### Elastic constant C33, extinction coefficient at 589 nm and reflectance at 589 nm across crystals of space group P4/mmm

Here we collect 8 crystals of space group P4/mmm. For each, the elastic constant C33, extinction coefficient at 589 nm and reflectance at 589 nm were calculated with PBEsol, using VASP.

```
crystal	C33 (GPa)	extinction coefficient at 589 nm	reflectance at 589 nm (%)
CsCd4AsN2	57.99	1.315	36.56
AgPt	230.28	3.860	66.62
Mg3BN3	271.36	0.111	16.07
Sr2TaAlO6	294.54	0.000	15.58
ZrTiPb2O6	317.06	0.009	26.43
Ba2ZrTiO6	318.70	0.043	20.56
Sr2ZrSnO6	319.16	0.000	13.88
SrCaTi2O6	357.02	0.004	23.30
```

The elastic constant C33 ranges from 57.99 GPa for CsCd4AsN2 up to 357.02 GPa for SrCaTi2O6. There is a general tendency for the elastic constant C33 to be lower in crystals whose extinction coefficient at 589 nm is higher. Not every pair follows this. Although Ba2ZrTiO6 has a higher extinction coefficient at 589 nm than Sr2TaAlO6 (0.043 against 0.000), its elastic constant C33 is higher (318.70 GPa against 294.54 GPa). The mean elastic constant C33 is 321.30 GPa among the 5 crystals that contain oxygen and 186.54 GPa among the rest.